Table of maximum shift of a host atom and gap between filled and empty levels for oxygen vacancies

For each of 12 oxygen vacancies, the table records the maximum shift of a host atom and gap between filled and empty levels as calculated with PBE in VASP 6.6.1.

```
crystal    crystal structure                                                    defect  max. shift of a host atom (Å)  gap between filled and empty levels (eV)
WO3                   P2_1/c                 O vacancy (site 6 of 6), cell of 31 atoms                           0.25                                      0.00
HfTiSi2O8               Cmmm  O vacancy (next to 1 Hf, 1 O and 2 Si), cell of 23 atoms                           0.39                                      0.21
Y2SiGeO7                  Cm                 O vacancy (site 5 of 5), cell of 32 atoms                           0.18                                      2.68
Si3GeO8                   C2                 O vacancy (site 4 of 4), cell of 23 atoms                           0.72                                      4.49
LiO                 P6_3/mmc                               O vacancy, cell of 31 atoms                           0.20                                      2.21
MgV2O6                  C2/m                 O vacancy (3-fold site), cell of 26 atoms                           0.28                                      0.06
HfO2                P4_2/mnm                               O vacancy, cell of 23 atoms                           0.06                                      1.10
LaCuTeO               P4/nmm                               O vacancy, cell of 31 atoms                           0.08                                      0.48
LuYO3                    R32                 O vacancy (site 2 of 2), cell of 29 atoms                           0.07                                      1.37
MgZn3O4                  R3m                 O vacancy (site 1 of 4), cell of 31 atoms                           0.24                                      1.25
AlGaIn2O6              P-6m2       O vacancy (next to 1 Ga and 3 In), cell of 29 atoms                           0.19                                      0.32
MgZn2O3               Cmc2_1                O vacancy (next to 4 Zn), cell of 23 atoms                           0.22                                      1.61
```

At one end of the range stands the O vacancy in Si3GeO8, with a maximum shift of a host atom of 0.72 Å. At the other stands the O vacancy in HfO2, with 0.06 Å. No consistent connection between the maximum shift of a host atom and the gap between filled and empty levels can be seen among these crystals. A mean maximum shift of a host atom of 0.43 Å is found for the 3 crystals that contain silicon, and one of 0.18 Å for the remainder.